Surface energy and mean nearest-neighbour distance of films with (110) faces

Listed: 17 films with (110) faces, with their surface energy and mean nearest-neighbour distance from PET-MAD-S 1.6 calculations in UPET.

\begin{tabular}{lrrrr}
\hline
crystal & crystal structure & film & surface energy (J/m²) & mean nearest-neighbour distance (Å) \\
\hline
CdCu2(110) & I4/mmm & 6.5 Å & 1.2 & 2.53 \\
LiCdAg2(110) & Heusler & 4.7 Å & 0.7 & 2.80 \\
Sn(110) & I4/mmm & 10.0 Å & 0.3 & 3.14 \\
RbNaF2(110) & P4/mmm & 10.6 Å & 0.0 & 2.45 \\
BiVO4(110) & I4\_1/amd & 5.2 Å & 0.5 & 1.79 \\
Ac(110) & fcc & 11.7 Å & 0.7 & 3.87 \\
InAuSn(110) & I4mm & 11.6 Å & 0.3 & 2.78 \\
LiCuPd2(110) & Heusler & 10.6 Å & 1.4 & 2.53 \\
LuAu(110) & CsCl type & 20.0 Å & 1.3 & 2.97 \\
Pt5Rh(110) & P4/mmm & 3.9 Å & 2.2 & 2.67 \\
HfTiSi4(110) & F222 & 8.5 Å & 2.3 & 2.51 \\
BP(110) & zinc blende & 6.4 Å & 2.1 & 1.91 \\
MoAs(110) & Pnma & 8.9 Å & 2.0 & 2.48 \\
BAs(110) & zinc blende & 13.5 Å & 1.6 & 2.05 \\
W(110) & bcc & 11.3 Å & 3.5 & 2.69 \\
HfTiC2(110) & P4/mmm & 4.5 Å & 1.9 & 2.14 \\
TiO2(110) & C2/m & 7.1 Å & 0.7 & 1.82 \\
\hline
\end{tabular}

Of all entries, W(110) has the highest surface energy and RbNaF2(110) the lowest: 3.5 J/m² and 0.0 J/m². No clear link between mean nearest-neighbour distance and surface energy is visible here. The mean nearest-neighbour distance of RbNaF2(110), 2.45 Å, is close to that of MoAs(110), 2.48 Å. Their surface energies, 0.0 J/m² and 2.0 J/m², are not.